Calculated mean nearest-neighbour distance, refractive index and formation energy for crystals that contain caesium

Each of the 14 crystals that contain caesium in the table was calculated with PBEsol in Quantum ESPRESSO, and the table gives the resulting mean nearest-neighbour distance, refractive index and formation energy.

```
crystal   structure  mean nearest-neighbour distance (Å)  long-wavelength refractive index  formation energy (eV/atom)
CsKB6H6       F-43m                                1.504                              1.70                     -0.2945
CsCu2Br3       Cmcm                                2.616                              1.99                     -0.9010
Cs2PdCl6      Fm-3m                                2.607                              1.88                     -1.2927
Cs2GeCl6      Fm-3m                                2.602                              1.73                     -1.5097
CsRb2I3       P-3m1                                3.785                              1.85                     -1.6532
Cs2RbI3       P-3m1                                3.837                              1.86                     -1.6816
Cs3LiBr4      Pm-3m                                3.488                              1.65                     -1.7047
CsI       rock salt                                3.817                              1.70                     -1.7086
Cs4IBr3       Im-3m                                3.739                              1.81                     -1.8496
Cs4Cl3F       Pm-3m                                3.368                              1.57                     -2.1338
Cs4IClF2       P4/m                                3.050                              1.67                     -2.2039
CsHF2        I4/mcm                                1.627                              1.47                     -2.3323
Cs3NaF4       Pm-3m                                2.890                              1.52                     -2.5582
Cs2GeF6       Fm-3m                                2.124                              1.45                     -2.8128
```

- There is a general tendency for a higher refractive index to go with a higher formation energy.
- The tendency does not hold for Cs2RbI3 and CsKB6H6. Although the refractive index of Cs2RbI3 is higher (1.86 compared with 1.70), its formation energy of -1.6816 eV/atom is lower than the -0.2945 eV/atom of CsKB6H6.
- Separating the table into crystals that contain fluorine and those that do not gives mean refractive indices of 1.54 for the 5 in the first group and 1.80 for the rest.
- In refractive index, the table spans from Cs2GeF6, at 1.45, up to CsCu2Br3, at 1.99.